Calculated values of mean nearest-neighbour distance, elastic constant C44 and Debye temperature for 10 crystals that contain tellurium are given below. All runs used PBEsol+D3(BJ) in SIESTA.

| crystal | structure | mean nearest-neighbour distance (Å) | C44 (GPa) | elastic Debye temperature (K) |
|---|---|---|---|---|
| HgTe | wurtzite | 2.7976 | 9 | 119.7 |
| HgTe | zinc blende | 2.8146 | 20 | 134.7 |
| Cd2HgTe3 | P3m1 | 2.7666 | 10 | 142.6 |
| CdTe | wurtzite | 2.7831 | 10 | 145.8 |
| MgCdTe2 | P-4m2 | 2.7738 | 14 | 154.4 |
| Mg2HgTe2Se | I-4m2 | 2.6858 | 16 | 155.5 |
| Zn2HgTe2Se | I-4m2 | 2.5879 | 22 | 175.0 |
| ZnTe | wurtzite | 2.6232 | 16 | 205.1 |
| Zn4Te3Se | P-43m | 2.5305 | 30 | 222.6 |
| Zn5Te2S3 | I-4m2 | 2.4228 | 29 | 262.2 |

The elastic constant C44 ranged from 9 GPa for HgTe (wurtzite) up to 30 GPa for Zn4Te3Se. In most cases, a crystal with a higher Debye temperature also showed a higher elastic constant C44. One case ran the other way: MgCdTe2, with the higher Debye temperature (154.4 K against 134.7 K for HgTe (zinc blende)), had an elastic constant C44 of 14 GPa, lower than the 20 GPa of HgTe (zinc blende).